What this table holds is the minimum direct gap, electron affinity and surface energy of 9 films that contain aluminium. None of it is measured: every value comes from r2SCAN calculations run in VASP.

| crystal | crystal structure | film | minimum direct gap (eV) | electron affinity (eV) | surface energy (J/m²) |
|---|---|---|---|---|---|
| GaAlAs2(11-20) | R3m | 6.1 Å | 0.73 | 4.9 | 0.84 |
| AlInO3(11-20) | R3m | 11.4 Å | 2.19 | 4.5 | 1.45 |
| AlIn2SbAs2(100) | Imm2 | 4.4 Å | 1.65 | 3.7 | 0.48 |
| Al2O3(100) | C2/m | 17.2 Å | 5.47 | 1.9 | 0.81 |
| Al3InBAs5(11-20) | R3m | 5.9 Å | 0.29 | 4.6 | 0.59 |
| Al2GaInN4(100) | I-4 | 6.8 Å | 0.68 | 4.6 | 2.89 |
| Al2GaIn2As5(11-20) | R3m | 6.2 Å | 0.86 | 4.7 | 0.71 |
| Al2GaInSb2P2(010) | Cm | 8.3 Å | 1.36 | 3.7 | 0.47 |
| ScAlIn2N4(010) | Cm | 8.5 Å | 1.49 | 3.5 | 1.60 |

If you sort by electron affinity, the minimum direct gaps tend to drop as you go, so a larger electron affinity mostly goes with a smaller minimum direct gap. The tendency does not hold for every pair. GaAlAs2(11-20) has the larger electron affinity (4.9 eV against 4.6 eV for Al3InBAs5(11-20)), yet its minimum direct gap of 0.73 eV is larger than that of Al3InBAs5(11-20), at 0.29 eV. Of the crystals here, 4 contain arsenic. Their mean minimum direct gap is 0.88 eV, against 2.24 eV for the others. Al2O3(100) comes out with the largest minimum direct gap in the table, 5.47 eV, while Al3InBAs5(11-20) has the smallest, 0.29 eV.